Calculations with PET-MAD-S 1.6, carried out in UPET, yielded the elastic constant C44, elastic constant C33 and Young's modulus of the 12 crystals that contain lanthanum shown in the table. It cannot be concluded from these calculations that all of the crystals can be made. Some exist only on paper.

```
crystal    structure  C44 (GPa)  C33 (GPa)  Young's modulus (GPa)
ThLaRu6B4     P6/mmm         98     424.04                 283.27
LaB2C2        P4/mbm         69     176.88                 230.87
LaIr3Pb2      P6/mmm         49     314.35                 168.09
LaAlInN3        P3m1         54     337.37                 134.80
LaAg3B2       P6/mmm         60     139.93                 110.46
LaGa3Ag        I-4m2         44     118.72                  95.90
La2AsClF2       P4mm         27     108.96                  80.74
La2Be3As4      P-6m2         18     122.23                  74.30
La2Br3F3         P-6         12     112.64                  49.05
La2Br3Cl3        P-6         25      67.76                  44.61
LaPt2Sn       P4/mmm          5     137.52                  35.58
SrLa         WC type          9      33.09                  23.44
```

- Crystals with a higher elastic constant C33 tend to have a higher Young's modulus as well.
- The tendency is not followed by LaPt2Sn and La2AsClF2. Although the elastic constant C33 of LaPt2Sn is higher (137.52 GPa against 108.96 GPa), its Young's modulus is lower than that of La2AsClF2 (35.58 GPa against 80.74 GPa).
- Among the crystals listed, ThLaRu6B4 has the highest elastic constant C33, at 424.04 GPa, and SrLa the lowest, at 33.09 GPa.